**Indium vacancies in crystals that contain selenium: calculated outward shift of the neighbours and defect formation energy**

I calculated the outward shift of the neighbours and defect formation energy of 12 indium vacancies in crystals that contain selenium with PBE+D3(BJ), using VASP 6.6.1, and collect the results in the table below.

| crystal | crystal structure | defect | mean outward shift of neighbours (Å) | defect formation energy (eV) |
|---|---|---|---|---|
| In4Se3S | P3m1 | In vacancy (site 1 of 4), cell of 31 atoms | -0.763 | 2.8 |
| GaIn3Se3S | P3m1 | In vacancy (next to 1 In and 3 Se), cell of 31 atoms | -0.777 | 2.7 |
| InSe | P-6m2 | In vacancy (site 2 of 2), cell of 31 atoms | -0.746 | 2.4 |
| Ga3InSe4 | P3m1 | In vacancy, cell of 31 atoms | -0.077 | 2.9 |
| GaIn3Te2Se2 | P3m1 | In vacancy (site 1 of 3), cell of 31 atoms | -0.711 | 2.3 |
| In2SeS | P-6m2 | In vacancy (next to 1 In and 3 S), cell of 31 atoms | 0.134 | 2.9 |
| In4TeSeS2 | P3m1 | In vacancy (site 1 of 4), cell of 31 atoms | -0.734 | 1.3 |
| GaInTeSe | R3m | In vacancy, +1% biaxial strain in the (0001) plane, cell of 27 atoms | -0.519 | 2.0 |
| In4Te2SeS | P3m1 | In vacancy (site 1 of 4), cell of 31 atoms | 0.249 | 2.5 |
| GaIn3Se4 | P3m1 | In vacancy (site 3 of 3), cell of 31 atoms | -0.771 | 2.5 |
| Ga2In2SeS3 | P3m1 | In vacancy (next to 1 Ga and 3 S), cell of 31 atoms | -0.383 | 2.6 |
| In4TeSe2S | R3m | In vacancy (site 3 of 4), cell of 31 atoms | -0.733 | 2.5 |

The outward shift of the neighbours and the defect formation energy show no consistent relation across these crystals. I find a clear difference in defect formation energy between the In vacancy in In4TeSeS2 and the In vacancy in In4TeSe2S, 1.3 eV against 2.5 eV, even though their outward shifts of the neighbours are close at -0.734 Å and -0.733 Å. Of the crystals in the table, 5 contain tellurium. Their defect formation energy averages 2.1 eV, against 2.7 eV for all others. The defects considered here carry no charge. Their energies are referenced to the pure elements, with which atoms are exchanged.